The table below lists 9 films with (110) faces that contain chlorine. For each crystal it gives the ionisation energy, band gap and mean nearest-neighbour distance. All values were calculated with PBE in the unnamed plane-wave code.

| crystal | crystal structure | film | ionisation energy (eV) | band gap (eV) | mean nearest-neighbour distance (Å) |
|---|---|---|---|---|---|
| K3Ag2Cl5(110) | – | 11 Å, Ag at the surface | 7.03 | 2.296 | 2.860 |
| K3Na2Cl5(110) | – | 11 Å, Na at the surface | 6.32 | 3.902 | 2.953 |
| KCl(110) | – | 11 Å, K at the surface | 5.77 | 4.294 | 3.110 |
| Rb2K3Cl5(110) | – | 11 Å, Rb at the surface | 5.53 | 4.252 | 3.165 |
| RbKCl2(110) | P4/mmm | 13.1 Å | 6.06 | 4.752 | 3.219 |
| Cs5Cl3F2(110) | – | 14 Å, F at the surface | 4.30 | 3.535 | 3.308 |
| CsCl(110) | – | 14 Å, Cl at the surface | 5.34 | 4.333 | 3.523 |
| Cs5Br2Cl3(110) | – | 14 Å, Br at the surface | 5.16 | 3.968 | 3.524 |
| Cs5I2Cl3(110) | – | 14 Å, I at the surface | 5.05 | 3.208 | 3.539 |

The mean nearest-neighbour distance is largest for Cs5I2Cl3(110). Its value is 3.539 Å. The mean nearest-neighbour distance is smallest for K3Ag2Cl5(110). Its value is 2.860 Å. The mean nearest-neighbour distance and the ionisation energy tend to move in opposite directions. Where the mean nearest-neighbour distance is larger, the ionisation energy is usually lower. A few crystals may not follow this. Not every crystal follows this trend. Compare Cs5Br2Cl3(110) with Cs5Cl3F2(110). Cs5Br2Cl3(110) has the larger mean nearest-neighbour distance of the two, 3.524 Å against 3.308 Å. Yet its ionisation energy is higher, 5.16 eV against 4.30 eV.